Crystals of space group Pm-3m that contain oxygen: calculated lattice parameter a, minimum direct gap and density

This table covers 16 crystals of space group Pm-3m that contain oxygen. The columns give lattice parameter a, minimum direct gap and density, calculated with r2SCAN using the unnamed plane-wave code. No calculation was needed for the mean atomic mass. The formula gives it.

```
crystal  mean atomic mass (u)  a (Å)  minimum direct gap (eV)  density (g/cm³)
Mg3ZnO4                  25.3  4.223                      4.3              4.5
Na3ClO                   24.1  4.466                      2.7              2.2
CaCd3O4                  55.2  4.724                      1.5              7.0
SrCd3O4                  61.1  4.822                      0.7              7.2
Sr3MgO4                  43.9  5.006                      2.8              4.6
Zr3TiO8                  37.5  5.023                      2.0              5.9
Sr3CdO4                  54.9  5.054                      1.2              5.7
Zr3HfO8                  48.3  5.081                      3.9              7.3
Sr3CaO4                  45.9  5.082                      3.8              4.6
Zr3SnO8                  43.4  5.089                      1.0              6.6
Sr3PbO4                  66.8  5.169                      1.8              6.4
BaSr3O4                  58.0  5.272                      2.9              5.3
Li8S3O                   14.0  5.434                      3.6              1.7
Ba3SrO4                  70.5  5.462                      2.5              5.7
Li8Se3O                  25.7  5.662                      3.0              2.8
Li8Te3O                  37.9  6.068                      2.1              3.4
```

Zr3HfO8 has the highest density in the table, at 7.3 g/cm³. Li8S3O has the lowest, at 1.7 g/cm³. As a tendency, a higher mean atomic mass goes with a higher density. Ba3SrO4 and Zr3HfO8 go against the tendency. The mean atomic mass is higher for Ba3SrO4, at 70.5 u against 48.3 u. Its density is still lower, at 5.7 g/cm³ against 7.3 g/cm³. Ba3SrO4 is less dense than Zr3HfO8, although its atoms are heavier. Its atoms take up more room, with 20.37 Å³ per atom against 10.93 Å³. Density is mean atomic mass over volume per atom, so the larger volume accounts for the difference. A further exception is BaSr3O4 compared with Zr3SnO8. The mean atomic mass of BaSr3O4 is higher: 58.0 u versus 43.4 u. Its density is still lower: 5.3 g/cm³ versus 6.6 g/cm³. Despite its heavier atoms, BaSr3O4 has the lower density. Its volume per atom is 18.32 Å³, while that of Zr3SnO8 is 10.98 Å³. The extra volume outweighs the extra mass. Each step down the group in Li8S3O 1.7 g/cm³, Li8Se3O 2.8 g/cm³, Li8Te3O 3.4 g/cm³ brings a rise in the density. Averaged over the 3 crystals that contain lithium, the density is 2.6 g/cm³. The remaining crystals give 5.6 g/cm³.